Table of formation energy, volume per atom, maximum zone-centre phonon frequency without LO shift and minimum optical phonon frequency: crystals that contain calcium

The formation energy, volume per atom, maximum zone-centre phonon frequency without LO shift and minimum optical phonon frequency below were calculated for 10 crystals that contain calcium with MACE-MPA-0, using MACE 0.3.16.

```
crystal	formation energy (eV/atom)	volume per atom (Å³)	max. phonon at Γ, no LO shift (cm⁻¹)	min. optical phonon at Γ (cm⁻¹)
CaAlSi (P-6m2)	-0.3975	22.36	435	82.13
CaSi2 (R-3m)	-0.4055	21.99	358	162.25
CaAsCN (R3m)	-0.3576	21.42	1820	115.18
CaCuSeO (Pmmm)	-1.1234	18.70	364	-167.14
CaNiAuP2 (I-4m2)	-0.5455	16.82	350	12.64
BaCaCu2O4 (Amm2)	-1.7709	15.19	616	-136.68
Ca3Zr2HfO9 (P-3m1)	-3.2922	14.36	857	-197.99
SrCaHf2O6 (Fm-3m)	-3.4637	14.00	853	-205.63
BaCa2Ru3O9 (P4/mmm)	-1.8232	12.58	703	-103.70
Ca3LaTaAl3O12 (Amm2)	-3.1428	11.42	827	-129.46
```

By and large, the crystals with the higher formation energy are also those with the higher minimum optical phonon frequency. CaCuSeO and BaCa2Ru3O9 break the pattern. The formation energy of CaCuSeO is higher (-1.1234 eV/atom against -1.8232 eV/atom), but its minimum optical phonon frequency is lower (-167.14 cm⁻¹ against -103.70 cm⁻¹). The minimum optical phonon frequency is highest for CaSi2, at 162.25 cm⁻¹, and lowest for SrCaHf2O6, at -205.63 cm⁻¹. Negative frequencies in the table denote imaginary modes, so the structure is not stable in this form.